## Computed volume per atom and density for crystals of two elements

Take 16 crystals of two elements. Their volume per atom and density, as listed below, were obtained from PBE calculations in the unnamed plane-wave code. The mean atomic mass needs no calculation of this kind. You can read it off the formula.

| crystal | mean atomic mass (u) | volume per atom (Å³) | density (g/cm³) |
|---|---|---|---|
| Sr2Sc (cubic Laves) | 73.40 | 42.5 | 2.9 |
| Ba3B2 (Immm) | 86.72 | 39.2 | 3.7 |
| W2Cl3 (P-6m2) | 94.81 | 30.7 | 5.1 |
| BiSe4 (Im-3m) | 104.97 | 30.1 | 5.8 |
| Mg5Te2 (P6/mmm) | 53.82 | 26.6 | 3.4 |
| LiSb2 (P6/mmm) | 83.49 | 26.0 | 5.3 |
| LiHg2 (cubic Laves) | 136.04 | 24.8 | 9.1 |
| La3N2 (Pm-3m) | 88.95 | 23.2 | 6.4 |
| Sc4Al (I4/m) | 41.36 | 22.5 | 3.1 |
| Zr7B (R-3m) | 81.17 | 22.3 | 6.0 |
| SrCo2 (P6/mmm) | 68.50 | 20.5 | 5.5 |
| ReCl (wurtzite) | 110.83 | 15.6 | 11.8 |
| NaB4 (Pmmm) | 13.25 | 14.2 | 1.6 |
| B3F2 (P-3m1) | 14.09 | 12.5 | 1.9 |
| TiC (CsCl type) | 29.94 | 9.9 | 5.0 |
| TaH3 (P6_3/m) | 45.99 | 7.6 | 10.0 |

In the table, ReCl has the highest density. That value is 11.8 g/cm³. At the other end sits NaB4, with 1.6 g/cm³. The mean atomic mass and the density tend to move together. A higher mean atomic mass usually comes with a higher density. There can be exceptions. Not every pair follows this. For W2Cl3, the mean atomic mass is 94.81 u, above the 45.99 u of TaH3. But the density of W2Cl3 is 5.1 g/cm³, which is lower than the 10.0 g/cm³ of TaH3. W2Cl3 has the heavier atoms, yet it is less dense than TaH3. The reason is that its atoms take up more room. Its volume per atom is 30.7 Å³, against 7.6 Å³ for TaH3. Density is mean atomic mass over volume per atom. So the extra volume outweighs the extra mass.